For 17 crystals that contain strontium, the table gives the densities of states near the Fermi level as calculated with LDA in VASP. The crystal structures had been relaxed beforehand with PBE. The mean atomic mass is not a result of the calculations but follows directly from the formula. Calculations of this kind do not show whether all of these crystals can be made, and some of them exist only on paper.

| crystal | DOS within 0.2 eV of the Fermi level (states/eV per atom) | mean atomic mass (u) |
|---|---|---|
| SrZrTi2O6 (R32) | 0.60 | 37 |
| SrVO3 (cubic perovskite) | 0.34 | 37 |
| SrCaRu2O6 (P4/mmm) | 0.74 | 43 |
| Sr2ZrNbO6 (P4/mmm) | 0.21 | 46 |
| SrHfTi2O6 (R32) | 0.54 | 46 |
| Sr2NbRuO6 (I4/m) | 0.38 | 47 |
| SrRuO3 (Imma) | 0.72 | 47 |
| Sr2TiMoS6 (I4/m) | 0.51 | 51 |
| Sr2TiRuS6 (I4/m) | 0.24 | 52 |
| Sr2NbBiO6 (P4/mmm) | 0.13 | 57 |
| SrNb2PbO6 (P4/mmm) | 0.32 | 58 |
| NaSr2CBr (P4mm) | 0.36 | 58 |
| Sr2TiOsS6 (I4/m) | 0.65 | 61 |
| Sr2TiIrS6 (I4/m) | 0.45 | 61 |
| SrNi2Ge2 (I4/mmm) | 0.64 | 70 |
| Sr2CuI2Cl4 (I4/mmm) | 0.35 | 70 |
| SrSc2HfGe2 (I4mm) | 1.24 | 84 |

The highest density of states near the Fermi level in the table belongs to SrSc2HfGe2, the lowest density of states near the Fermi level to Sr2NbBiO6. No tendency connects the density of states near the Fermi level with the mean atomic mass among these crystals. Among the crystals, 4 contain niobium. Their densities of states near the Fermi level average 0.26 states/eV per atom, those of the others 0.57 states/eV per atom.